## Fermi velocity and density of states near the Fermi level of crystals with the rock-salt structure

Values of Fermi velocity and density of states near the Fermi level for 8 crystals with the rock-salt structure follow. They were calculated with PBEsol+SOC in Elk. Geometries come from a prior relaxation with PBEsol. The mean atomic mass is not calculated but follows from the formula.

| crystal | mean atomic mass (u) | mean Fermi velocity (×10⁵ m/s) | DOS within 0.2 eV of the Fermi level (states/eV per atom) |
|---|---|---|---|
| TiN | 31 | 7.30 | 0.40 |
| InS | 73 | 7.88 | 0.49 |
| HfN | 96 | 10.83 | 0.30 |
| SnAs | 97 | 14.98 | 0.31 |
| HgS | 116 | 5.74 | 0.45 |
| ScBi | 127 | 6.15 | 0.22 |
| YBi | 149 | 6.80 | 0.19 |
| LaBi | 174 | 4.24 | 0.22 |

Of all entries, SnAs has the highest Fermi velocity and LaBi the lowest Fermi velocity, at 14.98 ×10⁵ m/s and 4.24 ×10⁵ m/s. Where the mean atomic mass is higher, the Fermi velocity is mostly lower. The trend does not hold for SnAs and TiN. SnAs has the higher mean atomic mass, 97 u against 31 u, but its Fermi velocity is higher, 14.98 ×10⁵ m/s against 7.30 ×10⁵ m/s. The 3 crystals that contain bismuth have a mean Fermi velocity of 5.73 ×10⁵ m/s, the others one of 9.35 ×10⁵ m/s. With only one element changing down its group, the Fermi velocity goes up and down: ScBi 6.15 ×10⁵ m/s, YBi 6.80 ×10⁵ m/s, LaBi 4.24 ×10⁵ m/s.